For 12 crystals of space group P3m1 that contain carbon I calculated formation energy and volume per atom with PET-OMAD-S. The runs were done in UPET, and the results are in the table. Mean atomic mass comes from the formula alone, not from the calculations.

```
crystal     mean atomic mass (u)  formation energy (eV/atom)  volume per atom (Å³)
TiNb2CN2                    45.6                       -1.22                10.318
Nb3VC2N2                    47.7                       -0.80                10.419
HfTiWC3                     74.4                       -0.67                10.707
Nb3VC2                      58.9                       -0.50                13.036
Si5GeC6                     23.8                       -0.15                10.601
ZrSi5C6                     25.3                       -0.13                11.261
Si7SnC8                     25.7                       -0.07                11.005
ZrNb3Si2C6                  41.5                        0.03                13.124
Ru2Mo2CN3                   56.0                        0.10                10.131
TaSi5Ge3C3                  47.9                        0.29                15.487
Si3Ge2SnC2                  46.5                        0.34                16.741
SnGeSiC                     57.9                        0.36                18.312
```

The largest volume per atom in the table belongs to SnGeSiC (18.312 Å³), the smallest to Ru2Mo2CN3 (10.131 Å³). There is a positive tendency between formation energy and volume per atom. Where the formation energy is higher, the volume per atom is mostly larger too. Ru2Mo2CN3 goes against this: its formation energy is higher than that of Nb3VC2 (0.10 eV/atom against -0.50 eV/atom), yet its volume per atom is smaller (10.131 Å³ against 13.036 Å³). The 4 crystals that contain germanium have a mean volume per atom of 15.285 Å³, the rest a mean of 11.250 Å³.

Caveat: the calculations say nothing about synthesis. Some of these crystals exist only on paper.